## Results for crystals of space group P-6m2: formation energy and minimum direct gap

The table lists the formation energy and minimum direct gap of 10 crystals of space group P-6m2, calculated with PBEsol in GPAW. The mean atomic mass was not calculated but followed directly from the formula of each crystal.

```
crystal     formation energy (eV/atom)  mean atomic mass (u)  minimum direct gap (eV)
CaPbO2                         -1.8764                    70                     1.74
Y2GaInS6                       -1.2890                    55                     0.38
NaBiS2                         -0.4431                    74                     1.71
Na2Be2SbAs                     -0.2415                    43                     0.95
LuScAl2O6                      -2.8290                    37                     2.58
Mg2PCl                         -0.9577                    29                     1.15
GeSnO4                         -1.3574                    43                     1.93
AuBiS2                         -0.1331                   118                     1.50
ScZn2Se3F                      -1.3232                    62                     1.23
SiGe3                           0.0242                    61                     0.22
```

The formation energy was highest for SiGe3 (0.0242 eV/atom) and lowest for LuScAl2O6 (-2.8290 eV/atom). In most cases, a larger minimum direct gap was accompanied by a lower formation energy. Compared with Y2GaInS6, AuBiS2 had a larger minimum direct gap (1.50 eV against 0.38 eV) but a higher formation energy (-0.1331 eV/atom against -1.2890 eV/atom), contrary to the trend. A further exception was found for NaBiS2 and ScZn2Se3F. Although the minimum direct gap of NaBiS2 was larger (1.71 eV vs. 1.23 eV), its formation energy of -0.4431 eV/atom was higher than the -1.3232 eV/atom of ScZn2Se3F. The 3 crystals that contain oxygen had a mean formation energy of -2.0209 eV/atom, compared with -0.6233 eV/atom for the remainder. For CaPbO2 and NaBiS2, the minimum direct gap was almost equal, 1.74 eV versus 1.71 eV, while the formation energy was -1.8764 eV/atom for CaPbO2 and -0.4431 eV/atom for NaBiS2.